The 6 crystals of space group R-3c in the table are listed with their density and band gap. These were obtained from calculations with r2SCAN in VASP.

```
crystal    density (g/cm³)  band gap (eV)
In2O3                 7.19            1.8
Ga2O3                 6.42            3.5
Cs3Tl2Cl9             4.18            2.6
Al2O3                 4.00            7.2
KH3F4                 2.17            8.5
N                     1.00            8.0
```

The band gap tends to fall as the density rises. An exception: Ga2O3, with a higher density than Cs3Tl2Cl9 (6.42 g/cm³ against 4.18 g/cm³), has a band gap of 3.5 eV, which is larger than the 2.6 eV of Cs3Tl2Cl9.